The table lists the formation energy and band gap of 15 crystals that contain scandium, calculated with PBE in SIESTA 5.4.2. The formula alone sets the mean atomic mass, so this column is not a calculated result.

\begin{tabular}{lrrrr}
\hline
crystal & structure & formation energy (eV/atom) & mean atomic mass (u) & band gap (eV) \\
\hline
Na2LiScCl6 & Fm-3m & -2.01 & 31.1 & 3.675 \\
YScO3 & P6\_3/mmc & -3.63 & 36.4 & 3.199 \\
YScO3 & cubic perovskite & -3.26 & 36.4 & 2.374 \\
ScNbPb2O6 & Pmm2 & -2.44 & 64.8 & 2.316 \\
ScGaInN3 & Cm & -0.83 & 45.3 & 1.568 \\
ScAuF4 & R-3m & -2.81 & 53.0 & 0.774 \\
YSc3GaN5 & R3m & -1.65 & 36.4 & 0.344 \\
Sc4AlN5 & R-3m & -1.97 & 27.7 & 0.157 \\
YSc4N5 & R-3m & -2.08 & 33.9 & 0.000 \\
ScBN2 & C2/m & -1.28 & 20.9 & 0.000 \\
ScNbSi2 & Amm2 & -0.41 & 48.5 & 0.000 \\
Sc2AlP3 & Immm & -1.08 & 35.0 & 0.000 \\
ScRu & CsCl type & -0.54 & 73.0 & 0.000 \\
YSc2Al2P5 & R3m & -1.02 & 38.8 & 0.000 \\
ScNbSi2 & Pmc2\_1 & -0.74 & 48.5 & 0.000 \\
\hline
\end{tabular}

Crystals with a higher formation energy mostly have a smaller band gap. Compare ScGaInN3 and YSc4N5. The formation energy of ScGaInN3 is higher, -0.83 eV/atom against -2.08 eV/atom, yet its band gap of 1.568 eV is larger than the 0.000 eV of YSc4N5.

As a rule, PBE underestimates band gaps relative to measurement.